The density of states near the Fermi level and work function of 6 films that contain germanium were computed in GPAW at the r2SCAN level and are listed here. The geometries used here were relaxed with LDA in an earlier step.

| crystal | crystal structure | film | DOS within 0.2 eV of the Fermi level (states/eV per atom) | work function (eV) |
|---|---|---|---|---|
| TiSiGe(001) | C2/c | 10.7 Å | 0.566 | 3.88 |
| Hf10Si3Ge2(101) | – | 10 Å, Ge at the surface | 0.526 | 3.45 |
| Ti2Al3Ge(001) | – | 12 Å, Ge at the surface | 0.475 | 3.84 |
| PtIrGe2(100) | Pmn2_1 | 9.1 Å | 0.455 | 4.87 |
| HfGe2(001) | Cmcm | 5.6 Å | 0.442 | 4.29 |
| Si2GeC(11-20) | R3m | 10.0 Å | 0.264 | 4.57 |

Crystals with a larger work function mostly have a lower density of states near the Fermi level. Compare TiSiGe(001) with Hf10Si3Ge2(101): the work function is 3.88 eV against 3.45 eV, while the density of states near the Fermi level is 0.566 states/eV per atom against 0.526 states/eV per atom, so TiSiGe(001) has the higher density of states near the Fermi level despite the larger work function.